Using Quantum ESPRESSO 7.5 with PBE, we computed the maximum gap near the Fermi level and defect formation energy of 8 point defects in crystals that contain aluminium. The table summarizes the results.

| crystal | crystal structure | defect | max. gap near the Fermi level (eV) | defect formation energy (eV) |
|---|---|---|---|---|
| Al2GaInO6 | R3 | In-on-Al antisite (site 1 of 2), cell of 40 atoms | 2.86 | 4.2 |
| GaAlN2 | Pmc2_1 | Ga vacancy, cell of 31 atoms | 2.13 | 7.0 |
| AlGa3P4 | Pmm2 | Al-on-Ga antisite (site 2 of 2), cell of 32 atoms | 1.63 | −0.4 |
| GaAlP2 | Cm | Al-on-Ga antisite (site 2 of 2), cell of 32 atoms | 1.53 | −0.4 |
| Al2GaInP4 | P-42m | Li interstitial, cell of 33 atoms | 1.45 | 0.5 |
| ScAlIn4N6 | Cm | Al-on-In antisite (site 3 of 4), cell of 36 atoms | 0.81 | −2.5 |
| InAlN2 | Pmc2_1 | Al vacancy, cell of 31 atoms | 0.73 | 8.9 |
| Al3GaSb4 | Cm | Sb vacancy (site 3 of 4), cell of 31 atoms | 0.22 | 3.3 |

The highest defect formation energy in the table belongs to the Al vacancy in InAlN2 (8.9 eV), the lowest to the Al-on-In antisite in ScAlIn4N6 (−2.5 eV). Comparing maximum gap near the Fermi level with defect formation energy across the table reveals no clear pattern. The 3 crystals that contain phosphorus have a mean defect formation energy of −0.1 eV, the others 4.2 eV. All defects are taken as neutral. Their energies refer to atoms exchanged with the pure elements.